We take 11 point defects in crystals that contain oxygen and compare their maximum gap near the Fermi level and distance to the site's neighbours, calculated with PBE using VASP 6.6.1.

| crystal | crystal structure | defect | max. gap near the Fermi level (eV) | mean distance to neighbours (Å) |
|---|---|---|---|---|
| SrTiO3 | P4mm | Y-doped, cell of 30 atoms | 2.2 | 2.7048 |
| BaZrO3 | P4/mmm | 8.33% Cl, +1.5% biaxial strain in the (001) plane | 2.8 | 2.3566 |
| AlGaO3 | R32 | 16.7% F | 2.2 | 2.3100 |
| Ta2O5 | Cmmm | 10% F | 2.1 | 2.2484 |
| Al2SiO5 | Pnma | Cd-doped, cell of 32 atoms | 4.2 | 2.1991 |
| Mg2AlGa3O8 | Cm | 12.5% F | 1.7 | 2.1907 |
| HfO2 | P4_2/nmc | 25% N, +1% biaxial strain in the (001) plane | 1.9 | 2.1496 |
| Mg3ZnO4 | Pm-3m | 6.25% N | 1.8 | 2.1098 |
| Bi2SeO2 | I4/mmm | Hf-doped, cell of 25 atoms | 0.7 | 2.0785 |
| Na3CuO2 | R-3c | Pt-doped, cell of 24 atoms | 1.2 | 1.9477 |
| W3MoO12 | P4 | Ta-doped, cell of 32 atoms | 0.2 | 1.9409 |

The largest distance to the site's neighbours belongs to Y-doped SrTiO3, at 2.7048 Å, and the smallest distance to the site's neighbours to Ta-doped W3MoO12, at 1.9409 Å. As the distance to the site's neighbours goes up, the maximum gap near the Fermi level mostly goes up with it. The trend fails for Y-doped SrTiO3 and Cd-doped Al2SiO5. Y-doped SrTiO3 leads in distance to the site's neighbours, 2.7048 Å to 2.1991 Å, and yet its maximum gap near the Fermi level of 2.2 eV is smaller than the 4.2 eV of Cd-doped Al2SiO5. With distance to the site's neighbours values of 2.1991 Å and 2.1907 Å, Cd-doped Al2SiO5 and Mg2AlGa3O8 with 12.5% F are close. Their maximum gaps near the Fermi level, 4.2 eV and 1.7 eV, are far apart.